Data on point defects in crystals that contain niobium: change in volume per atom and density of states near the Fermi level

All change in volume per atom and density of states near the Fermi level values for the 10 point defects in crystals that contain niobium below were calculated in Quantum ESPRESSO 7.5 at the PBEsol level.

| crystal | crystal structure | defect | change in volume (%) | DOS within 0.4 eV of the Fermi level (states/eV per atom) |
|---|---|---|---|---|
| Nb2Mo2CN3 | P3m1 | 25% V | -2.6 | 0.45 |
| TaNbS8 | P422 | 12.5% Se | 2.5 | 0.24 |
| NbN | NiAs type | 25% Ta | 0.0 | 0.20 |
| HfNbC2 | R-3m | Zr-doped, cell of 28 atoms | 1.1 | 0.28 |
| ZrTi2NbSi4 | Pm | 25% Ge | 1.8 | 0.44 |
| Ta2NbN3 | P-6 | 25% Ti | -0.9 | 0.10 |
| TaNb3As2P2 | Cm | 25% S | -0.3 | 0.28 |
| NbAl2Ru | I-4m2 | Ag-doped, cell of 32 atoms | 1.3 | 0.57 |
| TaNbCr4 | F-43m | Zr-doped, cell of 24 atoms | 1.0 | 1.03 |
| Ba2NbFeO6 | P4/mmm | 25% La | -0.8 | 0.25 |

The change in volume per atom is largest for TaNbS8 with 12.5% Se, at 2.5 %, and smallest for Nb2Mo2CN3 with 25% V, at -2.6 %. No consistent pattern links the change in volume per atom to the density of states near the Fermi level among the crystals listed. Taken separately, the 3 crystals that contain nitrogen average -1.2 % in change in volume per atom, and the rest average 0.9 %.